### A computational survey of volume per atom and density in crystals of space group Pm that contain arsenic

We report the volume per atom and density of 10 crystals of space group Pm that contain arsenic, calculated at the PBEsol level with GPAW 26.7.0. Unlike the other columns, the mean atomic mass is determined by the formula and not by calculation. It should be borne in mind that such calculations cannot show whether every crystal considered here can be made, and some are purely hypothetical.

| crystal | volume per atom (Å³) | density (g/cm³) | mean atomic mass (u) |
|---|---|---|---|
| Bi3As5Te6 | 28.15 | 7.45 | 126.22 |
| In4SbAs2P | 28.83 | 5.49 | 95.23 |
| SbAs3 | 23.23 | 6.19 | 86.63 |
| Al2GaInSb3As | 28.49 | 4.95 | 84.84 |
| AlIn2As3 | 26.19 | 5.09 | 80.23 |
| Al2GaInSb2As2 | 27.04 | 4.85 | 78.98 |
| Ga4SbAs3 | 24.38 | 5.33 | 78.18 |
| Mg4CdHgAs4 | 21.41 | 5.51 | 70.99 |
| AlBSbAs | 20.54 | 4.74 | 58.62 |
| Al4SbAsP2 | 23.11 | 3.29 | 45.82 |

On the whole, the data show a positive tendency, with a higher mean atomic mass mostly found alongside a larger volume per atom. One exception is Al2GaInSb2As2 relative to SbAs3. The volume per atom is 27.04 Å³ for Al2GaInSb2As2 and 23.23 Å³ for SbAs3, but the mean atomic mass of Al2GaInSb2As2, 78.98 u, is lower than the 86.63 u of SbAs3.

Of the crystals considered, In4SbAs2P has the largest volume per atom, at 28.83 Å³, whereas AlBSbAs has the smallest, at 20.54 Å³. For SbAs3 and Al4SbAsP2, the volume per atom differs only slightly (23.23 Å³ versus 23.11 Å³), while the mean atomic mass differs clearly (86.63 u versus 45.82 u). The mean volume per atom is 27.64 Å³ for the 4 crystals that contain indium and 23.47 Å³ for all others.